Each row of the table is one of 14 tin vacancies, and the columns give its maximum shift of a host atom and outward shift of the neighbours. The numbers were calculated in UPET 0.3.1 with PET-OMat-S.

\begin{tabular}{lrrrr}
\hline
crystal & crystal structure & defect & max. shift of a host atom (Å) & mean outward shift of neighbours (Å) \\
\hline
Al3Ni4Sn & Im-3m & Sn vacancy, cell of 31 atoms & 0.08 & -0.078 \\
CdSnF6 & R-3 & Sn vacancy, +1.2\% biaxial strain in the (0001) plane, cell of 31 atoms & 1.94 & -0.340 \\
Sn3Te2S & P-3m1 & Sn vacancy (next to 3 S and 3 Te), cell of 23 atoms & 0.33 & 0.165 \\
ZnSnSb2 & I-42d & Sn vacancy, cell of 31 atoms & 0.32 & -0.311 \\
Si3Sn & R3m & Sn vacancy, cell of 27 atoms & 0.72 & -0.548 \\
SiGeSn2 & P3m1 & Sn vacancy (next to 1 Ge and 3 Si), cell of 31 atoms & 2.52 & -0.753 \\
Si7Sn3 & R3m & Sn vacancy (site 1 of 3), cell of 29 atoms & 0.58 & -0.451 \\
NiCu5Sn2 & Pmm2 & Sn vacancy (site 1 of 2), cell of 31 atoms & 0.17 & -0.083 \\
SnC & P6\_3mc & Sn vacancy (site 2 of 2), cell of 31 atoms & 0.19 & 0.188 \\
SiGe6Sn5 & P31m & Sn vacancy (site 2 of 2), cell of 35 atoms & 2.44 & -0.753 \\
SiGe3Sn2 & P3m1 & Sn vacancy (site 2 of 4), cell of 35 atoms & 2.78 & -0.832 \\
Mg6HgSn & P4/mmm & Sn vacancy, cell of 31 atoms & 0.04 & -0.015 \\
Ni3Sn2PCl & R3m & Sn vacancy (7-fold site), cell of 27 atoms & 0.16 & 0.136 \\
SiGeSn2O8 & Cmm2 & Sn vacancy (site 1 of 2), cell of 23 atoms & 0.10 & 0.071 \\
\hline
\end{tabular}

Of the crystals listed, the Sn vacancy in SnC has the largest outward shift of the neighbours (0.188 Å) and the Sn vacancy in SiGe3Sn2 the smallest (-0.832 Å). As a rule, the maximum shift of a host atom is smaller where the outward shift of the neighbours is larger. This is a tendency, not a strict law.

The Sn vacancy in Sn3Te2S and the Sn vacancy in Al3Ni4Sn are an example where the tendency fails: the outward shift of the neighbours of the Sn vacancy in Sn3Te2S is larger (0.165 Å against -0.078 Å), and still its maximum shift of a host atom, 0.33 Å, is larger than the 0.08 Å found for the Sn vacancy in Al3Ni4Sn. Of the crystals in the table, 6 contain silicon. Their outward shift of the neighbours averages -0.544 Å, while the other crystals average -0.042 Å.